# Crystals that contain hydrogen, calculated band gaps

The table lists band gaps for 13 crystals that contain hydrogen, calculated with LDA in CP2K. Structural relaxation used a different method, r2SCAN+D3(BJ). The mean atomic mass is not a calculated result. It follows from the formula.

| crystal | band gap (eV) | mean atomic mass (u) |
|---|---|---|
| ScHO2 (Pnma) | 4.5 | 19 |
| ScHO2 (Cmc2_1) | 4.3 | 19 |
| Ge2H2O3 (R-3) | 4.3 | 28 |
| ScHO2 (R-3m) | 3.9 | 19 |
| CdH6C2 (P2_1/c) | 3.7 | 16 |
| HgH4C3I2N (P-1) | 2.1 | 46 |
| H2C9S2I2N2 (P-1) | 1.4 | 27 |
| H2C9S2N2Cl2 (P-1) | 1.1 | 16 |
| H5SeC9ClO (P-1) | 1.1 | 14 |
| As2H2C9S2Cl2 (P-1) | 0.7 | 23 |
| H15C14SO (P-1) | 0.6 | 7 |
| H7C14N2F (P-1) | 0.2 | 9 |
| Te6H2C7 (P-1) | 0.2 | 57 |

The mean atomic mass does not follow the band gap in any clear way. Averaged over the 9 crystals that contain carbon, the band gap is 1.2 eV. Over the remaining crystals it is 4.2 eV.